Distance to the site's neighbours and density of states near the Fermi level for point defects in crystals that contain lead

The table below gives calculated distance to the site's neighbours and density of states near the Fermi level for 7 point defects in crystals that contain lead, obtained with LDA as implemented in GPAW.

| crystal | crystal structure | defect | mean distance to neighbours (Å) | DOS within 0.4 eV of the Fermi level (states/eV per atom) |
|---|---|---|---|---|
| TlPb | R-3m | 25% Ga | 3.3691 | 0.437 |
| ZrTiPb2 | Pmma | 25% W | 3.1252 | 0.691 |
| TaPbS2 | P6_3/mmc | Bi-doped, cell of 32 atoms | 2.8455 | 0.281 |
| Si3Sn2Pb3 | P3m1 | 8.33% P | 2.6384 | 0.195 |
| Ge6SnPb | P3m1 | In-doped, cell of 32 atoms | 2.6042 | 0.135 |
| Ge8Pb3C | Pm | 12.5% P | 2.3843 | 0.330 |
| ZrTaPb2O6 | P4/mmm | 16.7% N | 2.0518 | 0.003 |

Of the crystals listed, ZrTaPb2O6 with 16.7% N has the lowest density of states near the Fermi level (0.003 states/eV per atom) and ZrTiPb2 with 25% W the highest (0.691 states/eV per atom). As a rule, though not without exception, a larger distance to the site's neighbours is accompanied by a higher density of states near the Fermi level in this set. The trend does not hold for Si3Sn2Pb3 with 8.33% P and Ge8Pb3C with 12.5% P. Although Si3Sn2Pb3 with 8.33% P has the larger distance to the site's neighbours of the two (2.6384 Å versus 2.3843 Å), its density of states near the Fermi level of 0.195 states/eV per atom is lower than that of Ge8Pb3C with 12.5% P (0.330 states/eV per atom).